Below are 9 crystals that contain calcium. For each, the shear modulus, elastic constant C12 and mean nearest-neighbour distance were calculated. The calculations used PBEsol in the unnamed plane-wave code.

\begin{tabular}{lrrrr}
\hline
crystal & structure & shear modulus (GPa) & C12 (GPa) & mean nearest-neighbour distance (Å) \\
\hline
CaBiAsO6 & P312 & 49 & 115.34 & 1.946 \\
CaCuN & P6\_3/mmc & 53 & 114.27 & 2.270 \\
Ca2GaOsO6 & Fm-3m & 81 & 112.01 & 2.084 \\
Sr4CaO5 & I4/m & 62 & 55.19 & 2.475 \\
CaCdSnH2 & P3m1 & 19 & 53.54 & 2.024 \\
CaCdBiF & P4/nmm & 19 & 28.08 & 2.694 \\
Ca2CdSe2F2 & P-4m2 & 29 & 26.00 & 2.461 \\
CaLa & CsCl type & 15 & 20.89 & 3.653 \\
CaLiBi & P4/nmm & 25 & 12.71 & 2.997 \\
\hline
\end{tabular}

For CaLa, the mean nearest-neighbour distance is 3.653 Å. No other crystal here reaches that. At the other end stands CaBiAsO6, with 1.946 Å. The mean nearest-neighbour distance tends to fall as the elastic constant C12 rises. It is mostly smaller where the elastic constant C12 is higher. CaCuN is an exception. Its elastic constant C12 is higher than that of CaCdSnH2, 114.27 GPa against 53.54 GPa. Yet its mean nearest-neighbour distance is larger, 2.270 Å against 2.024 Å.